**Band gaps of crystals of two elements**

We calculated the band gaps of 8 crystals of two elements with LDA, using GPAW, and the results are collected in the table. The crystal structures were relaxed beforehand with r2SCAN+D3(BJ). The mean atomic mass comes straight from the formula and is not an outcome of the calculations.

```
crystal            mean atomic mass (u)  band gap (eV)
BeCl2 (CdI2 type)                 26.64          6.053
BrF3 (Cmc2_1)                     34.22          2.043
SiH (P-3m1)                       14.55          1.970
Se3Cl2 (P2_1/c)                   61.56          1.498
AuBr (P4_2/ncm)                  138.44          1.393
AlSe (C2/m)                       52.98          1.103
PtS2 (P6_3mc)                     86.40          0.752
In2Te3 (C2/m)                    122.49          0.000
```

On the whole, crystals with a larger band gap have a lower mean atomic mass, though there are exceptions. The tendency does not always hold. For AuBr the band gap is 1.393 eV, for PtS2 it is 0.752 eV. The mean atomic mass of AuBr is 138.44 u, which is higher than the 86.40 u of PtS2.